Below are effective hole mass, elastic constant C12 and formation energy of 12 crystals that contain zinc, calculated with PBEsol using VASP.

| crystal | structure | hole mass (mₑ) | C12 (GPa) | formation energy (eV/atom) |
|---|---|---|---|---|
| Sc4ZnCdO8 | F-43m | 0.9 | 125.4 | -2.9540 |
| MgZnBeTe3 | P3m1 | 0.3 | 30.8 | -0.4656 |
| ZnSiCS | R3m | 0.5 | 65.2 | -0.1900 |
| ZnBeS2 | P3m1 | 0.5 | 56.8 | -0.9048 |
| MgZnTe2 | R3m | 0.3 | 30.1 | -0.5885 |
| CaZn3O4 | P3m1 | 1.2 | 97.3 | -1.7773 |
| Zn4SiGeO8 | I-4 | 2.8 | 116.1 | -1.8558 |
| Li2Zn3Te4 | P-43m | 0.2 | 28.5 | -0.5779 |
| MgZn2Se2S | I-4m2 | 0.3 | 30.8 | -0.8728 |
| ScZn2PN4 | I-4 | 1.4 | 137.9 | -0.8341 |
| Zn2Cd3TeS4 | I-4m2 | 0.5 | 35.2 | -0.5952 |
| Zn3Cd2Se2S3 | R3m | 0.3 | 51.3 | -0.6581 |

The highest elastic constant C12 belongs to ScZn2PN4 (137.9 GPa) and the lowest to Li2Zn3Te4 (28.5 GPa). A higher elastic constant C12 usually goes with a larger effective hole mass. Sc4ZnCdO8 and CaZn3O4 go against this: Sc4ZnCdO8 has the higher elastic constant C12 (125.4 GPa vs 97.3 GPa), yet its effective hole mass is smaller (0.9 mₑ vs 1.2 mₑ). Mean elastic constant C12: 112.9 GPa for the 3 crystals that contain oxygen, 51.8 GPa for the others.